The following table collects calculated values of the density, density of states near the Fermi level and lattice parameter a for 6 crystals of space group P-3m1 that contain nickel. Each value was obtained with LDA, as implemented in CP2K.

```
crystal   density (g/cm³)  DOS within 0.2 eV of the Fermi level (states/eV per atom)  a (Å)
In3Ni2                9.1                                                      0.318   4.32
NiCuSb2               8.6                                                      0.383   4.03
ZnNiSn2               8.3                                                      0.370   4.13
Co2NiGe6              7.9                                                      0.298   3.94
Al3Ni2                5.1                                                      0.251   3.95
Ga3Ni2                8.2                                                      0.269   3.97
```

The lattice parameter a ranges from 3.94 Å for Co2NiGe6 to 4.32 Å for In3Ni2. Where the lattice parameter a is larger, the density is mostly higher too. The tendency does not hold for ZnNiSn2 and NiCuSb2: ZnNiSn2 has the larger lattice parameter a, 4.13 Å against 4.03 Å, but a lower density, 8.3 g/cm³ against 8.6 g/cm³. With lattice parameters a of 3.94 Å and 3.95 Å, Co2NiGe6 and Al3Ni2 are close in lattice parameter a. In density they are far apart, at 7.9 g/cm³ and 5.1 g/cm³. The lattice parameter a increases at every step of the series Al3Ni2 3.95 Å, Ga3Ni2 3.97 Å, In3Ni2 4.32 Å.

The volumes obtained with LDA usually fall slightly below measured ones. The densities it gives are therefore slightly high.